Here we gather the calculated work function and density of states near the Fermi level of 6 films with (110) faces. Every value was obtained with PBEsol using GPAW with local orbitals. Before these calculations, the crystal structures had been relaxed with a different method, namely r2SCAN.

```
crystal        crystal structure    film  work function (eV)  DOS within 0.2 eV of the Fermi level (states/eV per atom)
ScS(110)               rock salt   7.3 Å                3.20                                                       0.63
LiMgPdSn(110)              F-43m   6.8 Å                3.94                                                       0.40
TaO2(110)               I4_1/amd   5.7 Å                3.99                                                       0.38
TiAu4(110)                  I4/m   4.6 Å                4.54                                                       0.88
GaSnTe2(110)              P4/mmm  12.2 Å                4.56                                                       0.46
MnPt(110)                 P4/mmm  10.1 Å                4.75                                                       0.60
```

The work function ranges from 3.20 eV for ScS(110) up to 4.75 eV for MnPt(110), so these two crystals mark the smallest and the largest work function in the table. For this set of crystals, the work function and the density of states near the Fermi level vary largely independently of one another. TiAu4(110) and GaSnTe2(110) have nearly the same work function, 4.54 eV and 4.56 eV, yet their density of states near the Fermi level differs clearly, at 0.88 states/eV per atom and 0.46 states/eV per atom respectively.